This section reports the effective hole masses of 12 crystals that contain tellurium. The values were calculated with GPAW with local orbitals, using PBE. The mean atomic mass listed for each crystal is fixed by its formula rather than computed.

```
crystal,mean atomic mass (u),hole mass (mₑ)
GeSn2Te2Se (P3m1),107,0.133
Zn2Cd2Te3Se (Pmm2),102,0.157
Zn5Te3Se2 (Cm),87,0.190
Zn2TeSe (P3m1),84,0.202
Zn4Te3Se (P3m1),90,0.210
Zn4Te2SeS (P3m1),78,0.214
MgZnCd2Te4 (Aem2),103,0.223
Zn2TeS (P-4m2),73,0.232
MgZnCd2Te4 (Ama2),103,0.237
Mg2Zn2TeSeS2 (P1),56,0.426
SiTeO4 (Cmmm),37,0.475
SnTeO4 (Cmmm),52,0.595
```

The mean atomic masses roughly run against the effective hole masses, with the lower mean atomic masses found mostly among the crystals of larger effective hole mass. This does not hold for MgZnCd2Te4 (Ama2) compared with Zn2TeSe. With a larger effective hole mass, 0.237 mₑ versus 0.202 mₑ, MgZnCd2Te4 (Ama2) nonetheless has a higher mean atomic mass, 103 u versus 84 u. Of the crystals listed, SnTeO4 has the largest effective hole mass, 0.595 mₑ, and GeSn2Te2Se has the smallest effective hole mass, 0.133 mₑ.